Table entries give the volume per atom and lattice parameter c for 9 crystals of space group C2 that contain oxygen. These values come from r2SCAN+rVV10 calculations carried out in the unnamed code.

| crystal | volume per atom (Å³) | c (Å) |
|---|---|---|
| V2MnCdO7 | 13.03 | 4.93 |
| LaYNb2O8 | 12.97 | 5.14 |
| NbI2O | 27.10 | 7.53 |
| Li4GeCO6 | 9.59 | 5.59 |
| Li4TiCO6 | 9.77 | 5.56 |
| Li4ZrCO6 | 10.66 | 5.76 |
| Li4HfCO6 | 10.54 | 5.71 |
| Li4VCO6 | 9.54 | 5.50 |
| ZrWO5 | 14.32 | 5.46 |

The volume per atom ranges from 9.54 Å³ for Li4VCO6 to 27.10 Å³ for NbI2O. There is no discernible relation between the lattice parameter c and the volume per atom in these data. In the sequence Li4TiCO6 9.77 Å³, Li4ZrCO6 10.66 Å³, Li4HfCO6 10.54 Å³, the volume per atom does not change monotonically.